## Debye temperature, elastic constant C33 and formation energy, calculated for crystals of space group P3m1

For 9 crystals of space group P3m1, Debye temperature, elastic constant C33 and formation energy were calculated with PBE in the unnamed plane-wave code, and the table gives the results.

```
crystal,elastic Debye temperature (K),C33 (GPa),formation energy (eV/atom)
CdSn2Te2Se,172.4,52,-0.33
LiInTeSe,175.3,53,-0.63
GaIn2Sb2As,217.5,85,-0.15
Zn3Cd3Se5S,219.2,97,-0.66
Ga2InAs2P,304.2,126,-0.29
MgCo2O3,363.2,201,-1.27
Al2PN,620.9,242,-0.67
Nb2WCN2,684.0,775,-0.76
NbMo3C2N2,763.0,742,-0.38
```

Where the elastic constant C33 is higher, the Debye temperature is mostly higher too. Nb2WCN2 and NbMo3C2N2 go against this tendency. The elastic constant C33 of Nb2WCN2 is 775 GPa and that of NbMo3C2N2 is 742 GPa, but the Debye temperature of Nb2WCN2, 684.0 K, is lower than that of NbMo3C2N2, 763.0 K.

Nb2WCN2 has the highest elastic constant C33 in the table, 775 GPa. The lowest belongs to CdSn2Te2Se, with 52 GPa. The elastic constant C33 averages 586 GPa among the 3 crystals that contain nitrogen and 102 GPa among the rest.